# Computed maximum atomic spin moment and maximum gap near the Fermi level of point defects in crystals that contain oxygen

This memo covers 9 point defects in crystals that contain oxygen. For each one the table gives maximum atomic spin moment and maximum gap near the Fermi level, as calculated with B3LYP in VASP. Before these calculations, the structures were relaxed with a different method, r2SCAN.

| crystal | crystal structure | defect | max. spin moment of an atom (μB) | max. gap near the Fermi level (eV) |
|---|---|---|---|---|
| Mg3ZnO4 | Cmmm | Mg vacancy (site 1 of 2), cell of 31 atoms | 0.3 | 4.14 |
| YVO4 | I4_1/a | W-doped, cell of 24 atoms | 0.5 | 3.10 |
| HfTiO4 | P-42_1m | Cl-doped, cell of 24 atoms | 0.4 | 3.02 |
| TaVO5 | P4/nmm | Sn-doped, cell of 28 atoms | 0.1 | 2.97 |
| YTaO4 | P2/c | 12.5% N | 0.5 | 2.28 |
| HfTiAl4O10 | Amm2 | 10% N | 0.6 | 2.14 |
| BiFeO3 | R3c | Ni-doped, cell of 30 atoms | 4.0 | 2.11 |
| NaO | P-62m | N-doped, cell of 36 atoms | 0.5 | 1.84 |
| ZrTiPb2O6 | I4mm | N-doped, cell of 30 atoms | 0.6 | 1.49 |

In most cases a larger maximum atomic spin moment goes along with a smaller maximum gap near the Fermi level. W-doped YVO4 goes against this: its maximum atomic spin moment is larger than that of Sn-doped TaVO5 (0.5 μB against 0.1 μB), yet its maximum gap near the Fermi level is larger (3.10 eV against 2.97 eV). The same kind of exception shows up for HfTiAl4O10 with 10% N and N-doped NaO. Although HfTiAl4O10 with 10% N has the larger maximum atomic spin moment of the two (0.6 μB vs. 0.5 μB), its maximum gap near the Fermi level of 2.14 eV is larger than the 1.84 eV of N-doped NaO. Of all the crystals listed, the Mg vacancy in Mg3ZnO4 has the largest maximum gap near the Fermi level (4.14 eV) and N-doped ZrTiPb2O6 the smallest (1.49 eV).